# Crystals that contain tin: density and volume per atom

The density and volume per atom in this table come from PBEsol calculations in VASP and cover 9 crystals that contain tin. The mean atomic mass is not a calculated result. It follows from the formula.

| crystal | structure | density (g/cm³) | volume per atom (Å³) | mean atomic mass (u) |
|---|---|---|---|---|
| Ti3SnO8 | P-4 | 2.22 | 24.335 | 32.53 |
| Si3Sn | Pmn2_1 | 3.63 | 23.194 | 50.74 |
| ZnCuAgSnS4 | I-4 | 4.83 | 20.791 | 60.47 |
| SiSn | CsCl type | 5.92 | 20.575 | 73.40 |
| InSnBrO3 | Pmmm | 6.33 | 15.814 | 60.24 |
| CoNiSn8 | C222 | 8.09 | 21.917 | 106.73 |
| Ni5Cu3Sn4 | P3m1 | 9.53 | 13.930 | 79.91 |
| Hf2SnPb3O9 | Cm | 9.82 | 13.991 | 82.75 |
| CuAgPdSn | Pmm2 | 10.31 | 15.972 | 99.14 |

As a rule, the larger the volume per atom, the lower the density, although the trend is not strict. One case against the trend: for CoNiSn8 the volume per atom is 21.917 Å³ and the density is 8.09 g/cm³, for SiSn the volume per atom is 20.575 Å³ and the density is 5.92 g/cm³. The larger volume per atom here comes with the higher density. I would have expected CoNiSn8 to be less dense than SiSn, given its larger volume per atom. Its atoms are heavier on average, though (106.73 u against 73.40 u), and with density equal to mean atomic mass over volume per atom, that explains the result. A further case is CuAgPdSn compared with Ni5Cu3Sn4. Its volume per atom is larger (15.972 Å³ versus 13.930 Å³), and still the density comes out higher for CuAgPdSn, at 10.31 g/cm³ against 9.53 g/cm³ for Ni5Cu3Sn4. Mean atomic mass: 99.14 u for CuAgPdSn, 79.91 u for Ni5Cu3Sn4. This is why CuAgPdSn ends up denser despite its larger volume per atom. Density is mass per atom divided by volume per atom, and the mass ratio wins.